## Table of maximum atomic spin moment and minimum direct gap for crystals of four elements

The maximum atomic spin moment and minimum direct gap in this table rest on calculations with rSCAN in VASP 6.6.1 and cover 6 crystals of four elements. The crystal structures come from an earlier relaxation with a different method, PBE. Unlike the other columns, the mean atomic mass follows directly from the formula, not from the calculations.

```
crystal,structure,max. spin moment of an atom (μB),minimum direct gap (eV),mean atomic mass (u)
RbKMn2F6,Fm-3m,4.58,3.72,34.84
BaMnSbF,P4/nmm,4.09,1.10,83.26
LiMn2InTe4,I-42m,4.30,2.02,92.75
NaMn2InTe4,I-42m,4.31,2.02,94.76
Mn2InCuTe4,I-42m,4.28,1.22,99.83
Mn2InAgTe4,I-42m,4.29,1.55,105.37
```

In most pairs of crystals, the one with the larger minimum direct gap also has the larger maximum atomic spin moment.